The table gives calculated values for 9 point defects in crystals that contain selenium. It shows the change in volume per atom and distance to the site's neighbours. We used PET-MAD-S 1.6+D3(BJ) in UPET for all of them.

| crystal | crystal structure | defect | change in volume (%) | mean distance to neighbours (Å) |
|---|---|---|---|---|
| GaIn3Te2Se2 | P3m1 | Pb-doped, cell of 32 atoms | 1.223 | 2.851 |
| W4Te3Se5 | P3m1 | 11.1% I | 0.020 | 2.753 |
| GaInSe2 | R3m | Sb-doped, cell of 28 atoms | 1.354 | 2.749 |
| SnSe2 | CdI2 type | 5.56% Hf | -0.026 | 2.690 |
| Sb4Se3S3 | Pm | 16.7% As | -0.257 | 2.680 |
| Sb4Te3Se3 | P-1 | P-doped, cell of 30 atoms | -1.107 | 2.630 |
| Zn2SeS | R3m | Cl-doped, cell of 28 atoms | 0.138 | 2.520 |
| HfSe2 | CdI2 type | 12.5% P, −1% biaxial strain in the (0001) plane | -1.668 | 2.517 |
| Mo4SeS7 | Cm | 25% Cr | -1.339 | 2.319 |

There is a trend in the table. Crystals with a larger distance to the site's neighbours tend to have a larger change in volume per atom. An exception is SnSe2 with 5.56% Hf. Its distance to the site's neighbours is larger than that of Cl-doped Zn2SeS, at 2.690 Å against 2.520 Å. Its change in volume per atom is smaller, though, at -0.026 % against 0.138 %. Compare W4Te3Se5 with 11.1% I and Sb-doped GaInSe2. Their distance to the site's neighbours is nearly equal, at 2.753 Å and 2.749 Å. Their change in volume per atom differs clearly, at 0.020 % and 1.354 %.